GPAW 26.7.0 calculations with PBE provided the ionisation energy and band gap of the 9 films with (11-20) faces in the table. Structural relaxation preceded these calculations and was performed with PBEsol.

```
crystal,crystal structure,film,ionisation energy (eV),band gap (eV)
Al2SbP(11-20),R3m,4.1 Å,5.36,1.875
GaInSbP(11-20),P3m1,4.2 Å,5.24,1.405
In2SbP(11-20),R3m,8.7 Å,4.72,1.017
GaInAsP(11-20),R3m,4.1 Å,5.35,1.731
Si2GeC(11-20),P3m1,3.4 Å,4.47,0.000
SrZn2SbAs(11-20),P3m1,8.7 Å,3.82,0.766
CdHgTeS(11-20),P3m1,6.6 Å,5.54,1.411
BaAg2S2(11-20),P-3m1,4.3 Å,3.89,1.355
AlGaInP3(11-20),P3m1,7.9 Å,5.38,1.380
```

Where the ionisation energy is higher, the band gap is mostly larger too. CdHgTeS(11-20) departs from this tendency: its ionisation energy is higher than that of Al2SbP(11-20) (5.54 eV against 5.36 eV), yet its band gap is smaller (1.411 eV against 1.875 eV). The 5 crystals that contain phosphorus have a mean ionisation energy of 5.21 eV, the others a mean of 4.43 eV.